**Crystals that contain cadmium: elastic constant C11 and elastic constant C12**

Calculated elastic constant C11 and elastic constant C12 (method Stillinger-Weber, code LAMMPS 22 Jul 2025) are tabulated for 10 crystals that contain cadmium.

```
crystal            C11 (GPa)  C12 (GPa)
Cd3HgTe3S (R3m)         76.7       31.8
Cd4Te2SeS (P-42m)       74.8       32.5
ZnCd4Te5 (R3m)          76.5       32.6
Cd2Hg2Te3Se (R3m)       71.4       32.9
Cd5HgTeSe5 (P3m1)       85.4       33.6
HgCdSe2 (P3m1)          87.4       37.0
Zn5CdTe6 (P3m1)         82.0       38.1
Zn5Cd2Te7 (R3m)         84.1       38.3
ZnCdHg2S4 (P3m1)       120.7       55.0
Zn5CdS6 (P3m1)         116.1       55.9
```

Across the table, elastic constant C11 and elastic constant C12 largely rise together. Cd3HgTe3S and Cd2Hg2Te3Se do not follow this: Cd3HgTe3S has the higher elastic constant C11 (76.7 GPa against 71.4 GPa), but its elastic constant C12 is lower (31.8 GPa against 32.9 GPa). The elastic constant C11 ranges from 71.4 GPa for Cd2Hg2Te3Se to 120.7 GPa for ZnCdHg2S4. The mean elastic constant C11 is 78.7 GPa for the 7 crystals that contain tellurium and 108.1 GPa for all others. Calculations of this kind say nothing about synthesisability. Some of the crystals listed are known only on paper.